In this example we look at 10 crystals of space group P4/mmm. For each of them the table gives the net spin moment per atom, density and density of states near the Fermi level, all calculated with PBE using VASP.

| crystal | net moment per atom (μB) | density (g/cm³) | DOS within 0.2 eV of the Fermi level (states/eV per atom) |
|---|---|---|---|
| RbLaRu2O6 | 0.08 | 6.886 | 0.70 |
| LuTiAl2O6 | 0.10 | 6.351 | 0.31 |
| FePbCO2 | 0.32 | 8.484 | 0.39 |
| Zn2CoMo | 0.41 | 8.666 | 1.12 |
| NiCu2Ru | 0.42 | 9.622 | 1.45 |
| CoMo3 | 0.49 | 9.799 | 1.13 |
| ScFe2CuS4 | 0.52 | 4.480 | 0.60 |
| MnAl2Cu | 0.54 | 5.417 | 0.41 |
| TaCrN2 | 0.60 | 10.825 | 0.46 |
| Fe2SnPbO6 | 0.67 | 7.706 | 0.40 |

Reading down the column, we find that the net spin moment per atom is largest for Fe2SnPbO6, at 0.67 μB, and smallest for RbLaRu2O6, at 0.08 μB. The net spin moment per atom and the density do not seem to follow each other in any clear way for the crystals listed. If we separate the crystals that contain oxygen from the others, we find a mean net spin moment per atom of 0.29 μB for these 4 and 0.50 μB for the remaining ones. As a rule, volumes from PBE are slightly larger than measured values, so the densities are a little too low.